# Calculated change in volume per atom and distance to the site's neighbours of point defects in crystals that contain titanium

For 12 point defects in crystals that contain titanium, the change in volume per atom and distance to the site's neighbours were calculated with PET-MAD-S 1.6, using UPET, and are listed below.

| crystal | crystal structure | defect | change in volume (%) | mean distance to neighbours (Å) |
|---|---|---|---|---|
| HfTiCN | R3m | 12.5% Zr | 0.180 | 2.2487 |
| TiNiSn | I-4m2 | 25% Nb, +0.75% biaxial strain in the (001) plane | 0.411 | 2.5612 |
| ZrTiSi4 | F222 | 4.17% As | 0.431 | 2.9381 |
| Ti2SiGe | Cmmm | 6.25% Nb | 0.518 | 2.8355 |
| Ti2CN | I4_1/amd | 12.5% B | 0.564 | 2.1637 |
| TiTa2C3 | P-3m1 | B-doped, cell of 24 atoms | 0.724 | 2.2234 |
| TiAl | P4/mmm | In-doped, cell of 32 atoms | 1.069 | 2.8844 |
| TiWO4 | Cm | 25% Nb | 1.627 | 2.0462 |
| TiPt8 | I4/mmm | 12.5% Au | 1.709 | 2.8302 |
| TiMo3CN3 | P3m1 | P-doped, cell of 32 atoms | 2.762 | 2.3356 |
| TiSi | Cmmm | 12.5% Zr | 3.187 | 2.8414 |
| Ti6CN5 | P2/m | 10% P | 4.434 | 2.2941 |

The change in volume per atom is largest for Ti6CN5 with 10% P, at 4.434 %, and smallest for HfTiCN with 12.5% Zr, at 0.180 %. The distance to the site's neighbours and the change in volume per atom appear unrelated in these data. Ti2SiGe with 6.25% Nb and TiSi with 12.5% Zr have nearly the same distance to the site's neighbours (2.8355 Å and 2.8414 Å) but clearly different changes in volume per atom (0.518 % and 3.187 %).